For 8 films that contain tantalum, the work function and density of states near the Fermi level were calculated with PBE using VASP 6.6.1. The results are given below. The calculations used structures previously relaxed with LDA.

| crystal | crystal structure | film | work function (eV) | DOS within 0.2 eV of the Fermi level (states/eV per atom) |
|---|---|---|---|---|
| TiTaNbC3(11-20) | P3m1 | 9.3 Å | 3.8 | 0.4 |
| Ta3Nb2(001) | C2/m | 5.1 Å | 3.8 | 1.1 |
| Ta5Nb2W7(100) | – | 11 Å, Nb at the surface | 4.0 | 1.1 |
| Ta2VC3(001) | Immm | 18.3 Å | 4.0 | 0.5 |
| TaW(100) | – | 11 Å, Ta at the surface | 4.1 | 1.1 |
| Ta5W7Mo2(100) | – | 11 Å, Mo at the surface | 4.1 | 1.2 |
| TaAl2Ni(100) | I-4m2 | 5.6 Å | 4.3 | 0.7 |
| TaMnGe4(100) | C2/m | 16.3 Å | 4.6 | 0.5 |

Sorting by the work function does not bring the density of states near the Fermi level into any recognizable order.